# Results for crystals of two elements: density and volume per atom

This brief records the density and volume per atom calculated for 7 crystals of two elements. All values came from EAM calculations run in LAMMPS 22 Jul 2025.

```
crystal         density (g/cm³)  volume per atom (Å³)
Ni3Cu (I4/mmm)             8.94                 11.12
Al2Cu3 (C2/m)              6.39                 12.72
Al2Cu (C2/m)               4.74                 13.72
W2Mo5 (C2/m)              12.75                 15.77
TiW3 (C2/m)               15.30                 16.26
AgAu (Pmmn)               15.04                 16.82
Au4W (I4/m)               18.58                 17.37
```

Where the volume per atom was larger, the density was usually higher too. An exception appeared between Al2Cu and Ni3Cu. The volume per atom was 13.72 Å³ for Al2Cu and 11.12 Å³ for Ni3Cu, but the density was 4.74 g/cm³ and 8.94 g/cm³, so the density of Al2Cu was lower.

The relation used was density = mean atomic mass / volume per atom, with mass in u and volume in Å³, and a factor of 1.6605 for conversion to g/cm³. The volume per atom was largest for Au4W, with 17.37 Å³, and smallest for Ni3Cu, with 11.12 Å³. Averaged over the 3 crystals that contain copper, the volume per atom was 12.52 Å³, against 16.55 Å³ for the rest.